# Point defects in crystals that contain beryllium: maximum atomic spin moment and maximum gap near the Fermi level

Here we look at 6 point defects in crystals that contain beryllium. Their maximum atomic spin moment and maximum gap near the Fermi level were calculated in the unnamed code with HSE06, and the table below shows the results. All calculations start from structures that were relaxed with r2SCAN in a previous step.

```
crystal    crystal structure                        defect  max. spin moment of an atom (μB)  max. gap near the Fermi level (eV)
BeSe             zinc blende    Bi-doped, cell of 54 atoms                               0.2                                 2.1
KBe2BO3F2                R32   K vacancy, cell of 35 atoms                               0.1                                 8.1
BeTeO4                   I-4  Te vacancy, cell of 29 atoms                               0.3                                 3.2
BeSiN2                Pna2_1    Bi-doped, cell of 64 atoms                               0.2                                 2.6
BeS              zinc blende                      6.25% As                               0.2                                 3.0
MgBe3O4                I-42m    Cu-doped, cell of 64 atoms                               0.7                                 3.5
```

A plot of the maximum gap near the Fermi level against the maximum atomic spin moment would show the points scattered without a clear trend. As for the maximum atomic spin moment, the two ends of the range are marked by Cu-doped MgBe3O4 with 0.7 μB and by the K vacancy in KBe2BO3F2 with 0.1 μB.